## Crystals of space group R3m that contain silver: calculated maximum atomic spin moment and volume per atom

The table below lists the maximum atomic spin moment and volume per atom of 14 crystals of space group R3m that contain silver. All values were calculated with PBEsol in VASP.

```
crystal      max. spin moment of an atom (μB)  volume per atom (Å³)
Co2Cu3AgBi2                             0.819                  16.3
CoCu2Ag2                                1.655                  13.5
Co2Cu3AgSn2                             0.801                  14.0
CrAgTe2                                 3.028                  25.0
MnAgBr2                                 3.899                  24.4
LiNi3AgSnO8                             0.449                  10.7
CrAgSeS                                 2.878                  18.8
Co2NiAg                                 1.699                  12.1
CoCu2Ag                                 1.664                  12.6
AlCoAg                                  0.984                  13.8
CrAgSe2                                 2.925                  20.2
FeAgAsCl                                1.241                  16.8
Co4AgPdSn2                              1.594                  14.2
LiNi3AgSbO8                             0.757                  10.8
```

Looking down the table, one sees that the maximum atomic spin moment mostly follows the volume per atom: crystals with a larger volume per atom usually have a larger maximum atomic spin moment. A comparison of Co2Cu3AgBi2 with Co2NiAg runs against this tendency: Co2Cu3AgBi2 has a larger volume per atom (16.3 Å³ against 12.1 Å³), and yet its maximum atomic spin moment, 0.819 μB, is smaller than the 1.699 μB of Co2NiAg. Of all entries, MnAgBr2 shows the largest maximum atomic spin moment, at 3.899 μB, while LiNi3AgSnO8 shows the smallest maximum atomic spin moment, at 0.449 μB. The 3 crystals that contain chromium have a mean maximum atomic spin moment of 2.944 μB, compared with 1.415 μB for the remaining crystals.